We report the net spin moment per atom and formation energy of 8 crystals that contain strontium, calculated at the PBE+U level with VASP 6.6.1.

```
crystal,net moment per atom (μB),formation energy (eV/atom)
Sr3MnFeO6 (R-3c),0.636,-2.584
Sr4V2TlO9 (Fmm2),0.115,-2.717
SrLaFe2O5 (Pmc2_1),0.111,-2.583
Sr4V3TlO12 (I4/mmm),0.100,-2.637
SrCr3Pb2O9 (Fmm2),0.000,-2.071
Sr2Mn2CuO5 (C2/m),0.000,-2.232
Sr2LiCo3O6 (Fmmm),0.000,-1.977
BaSrCr4O8 (Immm),0.000,-2.446
```

Where the net spin moment per atom is larger, the formation energy is usually lower. An exception is Sr3MnFeO6, whose net spin moment per atom of 0.636 μB exceeds that of Sr4V2TlO9 (0.115 μB), yet whose formation energy (−2.584 eV/atom) is higher than that of Sr4V2TlO9 (−2.717 eV/atom).